Computed ionisation energy, band gap, electron affinity and surface energy for a set of films that contain cadmium

Using VASP, we computed the ionisation energy, band gap, electron affinity and surface energy of 13 films that contain cadmium at the PBEsol level. The results are listed in the table.

```
crystal            crystal structure    film  ionisation energy (eV)  band gap (eV)  electron affinity (eV)  surface energy (J/m²)
CdBiBrO2(010)                 P2_1/m   4.2 Å                     6.7            3.0                    3.66                  0.408
CdSbS2Br(010)                   C2/m   3.9 Å                     6.2            2.4                    3.88                  0.203
Zn2CdHgS4(010)                    Cm   3.9 Å                     6.2            2.4                    3.75                  0.279
CdS(10-10)                  wurtzite   7.2 Å                     5.9            1.6                    4.32                  0.374
MgZnCdO3(010)                     Cm   8.3 Å                     5.7            1.3                    4.35                  1.058
ZnCd2Te2Se(11-20)               P3m1   4.4 Å                     5.5            2.0                    3.48                  0.246
Zn2CdTe2Se(11-20)               P3m1   6.4 Å                     5.4            1.7                    3.71                  0.275
CdTe(11-20)                 wurtzite  13.8 Å                     5.3            1.4                    3.97                  0.239
Cd3Hg2Te5(100)                 I-4m2   4.6 Å                     5.2            1.5                    3.73                  0.196
CdAg2SiTe4(100)                I-42m   9.4 Å                     5.2            0.5                    4.68                  0.508
Mg4CdO5(010)                    Immm   4.4 Å                     5.2            2.2                    2.96                  0.833
ZnCd2Te3(010)                   Imm2  20.2 Å                     5.1            1.1                    4.04                  0.284
CdHg4Te5(11-20)                  R3m   9.2 Å                     5.0            0.7                    4.24                  0.191
```

The electron affinity ranges from 2.96 eV for Mg4CdO5(010) to 4.68 eV for CdAg2SiTe4(100). A larger band gap is, for most of the crystals, accompanied by a smaller electron affinity. Comparing CdSbS2Br(010) and Zn2CdTe2Se(11-20) shows a deviation from this behaviour, since CdSbS2Br(010) combines a larger band gap (2.4 eV against 1.7 eV) with an electron affinity that is larger (3.88 eV against 3.71 eV). Another deviation is found when Zn2CdHgS4(010) is compared with ZnCd2Te2Se(11-20). The larger band gap belongs to Zn2CdHgS4(010) (2.4 eV, compared with 2.0 eV for ZnCd2Te2Se(11-20)), but the electron affinity of Zn2CdHgS4(010), 3.75 eV, is larger than that of ZnCd2Te2Se(11-20), 3.48 eV.